I ran revPBE+D3(BJ) calculations in CP2K 2026.2 for 9 crystals that contain zinc, and the table below gives the density, mean nearest-neighbour distance and band gap that came out of them. The mean atomic mass in the table is not a result of the calculations but follows directly from the formula.

| crystal | density (g/cm³) | mean atomic mass (u) | mean nearest-neighbour distance (Å) | band gap (eV) |
|---|---|---|---|---|
| ZnS (wurtzite) | 4.2 | 49 | 2.319 | 2.347 |
| ZnSe (wurtzite) | 5.3 | 72 | 2.441 | 1.463 |
| ZnF2 (Pbcn) | 4.8 | 34 | 2.021 | 3.693 |
| ZnF2 (rutile) | 4.7 | 34 | 2.039 | 3.581 |
| Ca10ZnCdO12 (C2/m) | 4.0 | 32 | 2.345 | 3.237 |
| ZnGeP2 (I-42d) | 4.3 | 50 | 2.323 | 1.310 |
| Rb4ZnAsP (R3m) | 3.1 | 73 | 2.968 | 0.828 |
| Ca5ZnO6 (P2/m) | 3.8 | 30 | 2.331 | 3.369 |
| ZnCdTe2 (R3m) | 5.8 | 108 | 2.676 | 0.838 |

The band gap tends to move opposite to the mean nearest-neighbour distance, in the sense that crystals whose mean nearest-neighbour distance is larger mostly have a smaller band gap. An example that does not follow the pattern is Ca10ZnCdO12, whose mean nearest-neighbour distance of 2.345 Å exceeds the 2.323 Å of ZnGeP2, while the band gap of Ca10ZnCdO12 (3.237 eV) is larger than that of ZnGeP2 (1.310 eV). Calculations with revPBE+D3(BJ) usually underestimate band gaps compared with measurements.